Comparison of crystals of space group P2_1/m by minimum direct gap and volume per atom

Listed are 12 crystals of space group P2_1/m together with their minimum direct gap and volume per atom. The numbers come from calculations with rev-vdW-DF2, run in CP2K. The mean atomic mass is not a calculated result. It follows directly from the chemical formula.

\begin{tabular}{lrrr}
\hline
crystal & mean atomic mass (u) & minimum direct gap (eV) & volume per atom (Å³) \\
\hline
Pb2TeSe & 155.24 & 0.53 & 33.22 \\
Sn2TeSe & 111.00 & 0.63 & 31.63 \\
WMoSe3S & 91.46 & 1.26 & 20.24 \\
Ge2TeSe & 87.96 & 0.60 & 26.90 \\
GeSnSeS & 75.59 & 1.04 & 25.21 \\
HfS3 & 68.67 & 1.32 & 20.10 \\
PbSeO3 & 66.83 & 2.77 & 16.51 \\
Mo2SeS3 & 61.18 & 1.36 & 18.92 \\
HfTiN2Cl2 & 54.21 & 1.15 & 17.95 \\
BaZrAl2O6 & 37.85 & 2.57 & 14.18 \\
TiS3 & 36.01 & 0.28 & 18.41 \\
V2O5 & 25.98 & 1.70 & 11.55 \\
\hline
\end{tabular}

Crystals with a larger volume per atom tend to have a smaller minimum direct gap, though the trend has exceptions. GeSnSeS runs against this trend. Its volume per atom is larger than that of TiS3 (25.21 Å³ against 18.41 Å³), yet its minimum direct gap is larger (1.04 eV against 0.28 eV). Of all entries, PbSeO3 has the largest minimum direct gap (2.77 eV) and TiS3 has the smallest minimum direct gap (0.28 eV).